# Volume per atom and bulk modulus of crystals that contain zirconium: calculated values

Calculations with PET-MAD-S 1.6+D3(BJ) in UPET 0.3.1 gave the volume per atom and bulk modulus of 14 crystals that contain zirconium, which the table reports.

| crystal | structure | volume per atom (Å³) | bulk modulus (GPa) |
|---|---|---|---|
| ZrPtSn2Se8 | P2/m | 25.16 | 33.83 |
| ZrSi3O8 | P2/m | 8.91 | 271.09 |
| Zr3Si3N8 | P-6 | 13.34 | 112.25 |
| ZrPI | P3m1 | 27.67 | 31.76 |
| ZrHf3Se3S5 | Pm | 23.54 | 35.09 |
| ZrHfBr3Cl5 | P1 | 29.36 | 11.70 |
| Zr2Br7Cl | P1 | 31.61 | 12.35 |
| ZrHfMo4O16 | C2/m | 14.59 | 31.01 |
| ZrTiPt2Si2 | Pmn2_1 | 15.36 | 179.52 |
| Ba2ZrSnO6 | P4/mmm | 14.37 | 156.47 |
| Zr3HfSn4S16 | P2/m | 23.23 | 44.58 |
| ZrSeS | P2/m | 24.21 | 34.76 |
| ZrHf2Se4S2 | Cm | 24.35 | 33.56 |
| ZrHf3Sn4S16 | P2/m | 23.00 | 45.48 |

Across the table, the bulk modulus mostly decreases as the volume per atom increases. ZrHf3Se3S5 and ZrHfMo4O16 depart from this tendency. The volume per atom of ZrHf3Se3S5 is larger (23.54 Å³ against 14.59 Å³), but its bulk modulus is higher (35.09 GPa against 31.01 GPa). Splitting the table gives 3 crystals that contain silicon, with a mean bulk modulus of 187.62 GPa. The other crystals average 42.78 GPa.